The table lists 12 crystals that contain lutetium with their minimum direct gaps, calculated with HSE03 in VASP. The calculations used structures previously relaxed with PBE. The mean atomic mass requires no calculation beyond the formula.

```
crystal     structure  mean atomic mass (u)  minimum direct gap (eV)
LuNbO4          P-4m2                 55.31                     3.07
LuInO3       P6_3/mmc                 67.56                     3.39
La2LuAlO6      P4/mmm                 57.58                     3.41
LuGa2InO6          R3                 52.52                     3.70
LuInO3           Pnma                 67.56                     3.72
LuInO3           C2/m                 67.56                     3.99
LaLuO3         I4/mcm                 72.38                     4.17
La2LuYO6           Pm                 63.77                     5.39
LuScAl2O6       P-3m1                 36.99                     5.65
LaLuO3           P3m1                 72.38                     5.68
LuScO3           Pnma                 53.58                     6.14
Cs2LiLuCl6      Fm-3m                 66.04                     6.51
```

The minimum direct gap ranges from 3.07 eV for LuNbO4 to 6.51 eV for Cs2LiLuCl6. In this set, the minimum direct gap and the mean atomic mass appear unrelated. Similar minimum direct gap, different mean atomic mass: LuScAl2O6 has 5.65 eV and 36.99 u, LaLuO3 (P3m1) has 5.68 eV and 72.38 u. A mean minimum direct gap of 3.70 eV is found for the 4 crystals that contain indium, against 5.00 eV for the rest.